## Table of mean nearest-neighbour distance and density for crystals of space group Cmmm

For 6 crystals of space group Cmmm, the table gives the mean nearest-neighbour distance and density as we calculate them with CHGNet 0.3.0+D3(BJ), using the chgnet package. The mean atomic mass does not come from the calculations: it follows from the formula.

```
crystal	mean atomic mass (u)	mean nearest-neighbour distance (Å)	density (g/cm³)
SiGeO4	27.5	1.81	5.242
SnSiO4	35.1	1.84	5.843
HfGeO4	52.5	1.94	7.886
La4NiO8	57.1	2.13	6.981
La4PdO8	60.8	2.16	7.193
La4PtO8	67.6	2.16	7.893
```

The mean atomic mass tends to rise with the mean nearest-neighbour distance: where the mean nearest-neighbour distance is larger, the mean atomic mass is mostly higher too.